Calculated change in volume per atom and distance to the site's neighbours for a set of point defects in crystals that contain vanadium

The following table reports calculated values of the change in volume per atom and distance to the site's neighbours for 10 point defects in crystals that contain vanadium, obtained at the LDA level in GPAW 26.7.0.

| crystal | crystal structure | defect | change in volume (%) | mean distance to neighbours (Å) |
|---|---|---|---|---|
| VB2 | P6/mmm | P-doped, cell of 24 atoms | 4.143 | 1.848 |
| TaNb2VO10 | Pm | 10% N | 0.554 | 1.980 |
| Ta2VN3 | P-6 | 25% Nb, −2.25% biaxial strain in the (0001) plane | −0.126 | 2.096 |
| TaVC2 | R-3m | Nb-doped, cell of 28 atoms | 0.018 | 2.178 |
| HfTi4VN6 | P3m1 | 16.7% O | 1.067 | 2.179 |
| VTl3Se4 | I-43m | 25% As | −6.270 | 2.412 |
| VSi2 | P6_222 | 16.7% Ge | 2.228 | 2.574 |
| Li6VBr8 | Fm-3m | Te-doped, cell of 30 atoms | 3.170 | 2.679 |
| V3Pt | Pm-3n | 16.7% Hf | 7.059 | 2.816 |
| HfV2 | cubic Laves | 12.5% W | −1.589 | 2.937 |

At one end of the range of distances to the site's neighbours stands HfV2 with 12.5% W with 2.937 Å, at the other P-doped VB2 with 1.848 Å. Across the table, the distance to the site's neighbours and the change in volume per atom appear largely unrelated. Averaged over the 3 crystals that contain tantalum, the distance to the site's neighbours is 2.085 Å, while the other crystals average 2.492 Å.